We calculated the mean nearest-neighbour distance, effective hole mass and band gap of 13 single layers with MS2, using GPAW, and collect the results here.

\begin{tabular}{lrrr}
\hline
crystal & mean nearest-neighbour distance (Å) & hole mass (mₑ) & band gap (eV) \\
\hline
CdI2 & 2.9921 & 0.8 & 2.86 \\
Cr2Br3Cl3 & 2.4136 & 6.4 & 2.80 \\
GaSe & 2.4557 & 3.2 & 2.51 \\
Cr2IBr3Cl2 & 2.4588 & 5.6 & 2.47 \\
GeI2 & 2.9950 & 0.8 & 2.34 \\
SnI2 & 3.1855 & 0.9 & 2.22 \\
Cr2I3Br3 & 2.5970 & 1.0 & 2.08 \\
PbS & 2.6620 & 0.2 & 1.80 \\
WTe2 & 2.7019 & 0.4 & 1.24 \\
GeSn2Se3S3 & 2.5112 & 0.5 & 1.07 \\
HfSeS & 2.5822 & 0.2 & 1.02 \\
GeSeS & 2.4602 & 0.5 & 0.44 \\
TiSn2Se3S3 & 2.5296 & 0.2 & 0.41 \\
\hline
\end{tabular}

There is a tendency for the band gap and the effective hole mass to rise together, so a larger band gap usually comes with a larger effective hole mass. Compare PbS and GeSeS. The band gap is larger for PbS (1.80 eV against 0.44 eV), but the effective hole mass of PbS is smaller (0.2 mₑ against 0.5 mₑ), contrary to the trend. The 3 crystals that contain bromine have a mean effective hole mass of 4.3 mₑ, and the others one of 0.8 mₑ.